# Summary of computed maximum shift of a host atom and outward shift of the neighbours for silicon vacancies in crystals that contain germanium

Listed below are the maximum shift of a host atom and outward shift of the neighbours of 13 silicon vacancies in crystals that contain germanium, each computed at the PBE level with GPAW.

| crystal | crystal structure | defect | max. shift of a host atom (Å) | mean outward shift of neighbours (Å) |
|---|---|---|---|---|
| Si7Ge | Amm2 | Si vacancy (site 3 of 5), cell of 31 atoms | 2.1 | -0.58 |
| Si3Ge | R-3 | Si vacancy, cell of 31 atoms | 1.1 | -0.40 |
| Si3Ge4Sn | Pmm2 | Si vacancy (site 2 of 2), cell of 31 atoms | 0.7 | -0.29 |
| Si7Ge3 | Cm | Si vacancy (site 2 of 7), cell of 29 atoms | 0.7 | -0.32 |
| Si2Ge | Cm | Si vacancy (site 8 of 8), cell of 35 atoms | 0.6 | -0.09 |
| Si4Ge3C | Pm | Si vacancy (site 1 of 8), cell of 31 atoms | 0.6 | -0.19 |
| Si3Ge7 | R3m | Si vacancy (site 2 of 3), cell of 29 atoms | 0.4 | -0.28 |
| SiGe | P3m1 | Si vacancy (site 1 of 4), cell of 31 atoms | 0.4 | -0.13 |
| Si3Ge5 | P3m1 | Si vacancy (site 1 of 3), cell of 31 atoms | 0.4 | -0.06 |
| Si5Ge3 | Pm | Si vacancy (site 4 of 5), cell of 31 atoms | 0.4 | -0.16 |
| SiGe3 | P3m1 | Si vacancy (site 1 of 3), cell of 35 atoms | 0.3 | -0.26 |
| Si11Ge | Cm | Si vacancy (site 1 of 11), cell of 35 atoms | 0.2 | -0.11 |
| Si4Ge | Imma | Si vacancy (site 2 of 4), cell of 29 atoms | 0.2 | -0.16 |

- Among these crystals, the outward shift of the neighbours reached its maximum of -0.06 Å for the Si vacancy in Si3Ge5 and its minimum of -0.58 Å for the Si vacancy in Si7Ge.
- The outward shift of the neighbours tended to be smaller where the maximum shift of a host atom was larger, with some exceptions.
- The trend was broken by the Si vacancy in Si2Ge and the Si vacancy in SiGe3: although the maximum shift of a host atom was larger for the Si vacancy in Si2Ge (0.6 Å) than for the Si vacancy in SiGe3 (0.3 Å), the outward shift of the neighbours of the Si vacancy in Si2Ge was larger, at -0.09 Å against -0.26 Å.